Maximum zone-centre phonon frequency without LO shift and volume per atom across crystals of two elements

This covers 10 crystals of two elements. For each one the table gives maximum zone-centre phonon frequency without LO shift and volume per atom, calculated with PBEsol in VASP.

```json
[
  {"crystal": "HgSn2", "structure": "fluorite", "max. phonon at Γ, no LO shift (cm⁻¹)": 92.63, "volume per atom (Å³)": 28.14},
  {"crystal": "Sn3Sb2", "structure": "P-3m1", "max. phonon at Γ, no LO shift (cm⁻¹)": 122.69, "volume per atom (Å³)": 29.84},
  {"crystal": "TiTa2", "structure": "P-3m1", "max. phonon at Γ, no LO shift (cm⁻¹)": 159.41, "volume per atom (Å³)": 17.26},
  {"crystal": "HgSe", "structure": "P3_221", "max. phonon at Γ, no LO shift (cm⁻¹)": 209.90, "volume per atom (Å³)": 25.41},
  {"crystal": "AgW3", "structure": "Immm", "max. phonon at Γ, no LO shift (cm⁻¹)": 219.84, "volume per atom (Å³)": 15.94},
  {"crystal": "TiRu2", "structure": "Cmmm", "max. phonon at Γ, no LO shift (cm⁻¹)": 249.44, "volume per atom (Å³)": 14.03},
  {"crystal": "YAl3", "structure": "P6_3/mmc", "max. phonon at Γ, no LO shift (cm⁻¹)": 330.41, "volume per atom (Å³)": 19.17},
  {"crystal": "KH", "structure": "rock salt", "max. phonon at Γ, no LO shift (cm⁻¹)": 469.53, "volume per atom (Å³)": 22.00},
  {"crystal": "Cr2B", "structure": "I4/mcm", "max. phonon at Γ, no LO shift (cm⁻¹)": 666.99, "volume per atom (Å³)": 9.12},
  {"crystal": "TiO2", "structure": "Pbca", "max. phonon at Γ, no LO shift (cm⁻¹)": 841.81, "volume per atom (Å³)": 10.67}
]
```

The highest maximum zone-centre phonon frequency without LO shift in the table belongs to TiO2 (841.81 cm⁻¹). The lowest belongs to HgSn2 (92.63 cm⁻¹). Volume per atom and maximum zone-centre phonon frequency without LO shift tend to go opposite ways. Where the volume per atom is larger, the maximum zone-centre phonon frequency without LO shift is usually lower. KH and AgW3 go against this. KH has the larger volume per atom of the two (22.00 Å³ against 15.94 Å³), but its maximum zone-centre phonon frequency without LO shift is higher: 469.53 cm⁻¹ against 219.84 cm⁻¹.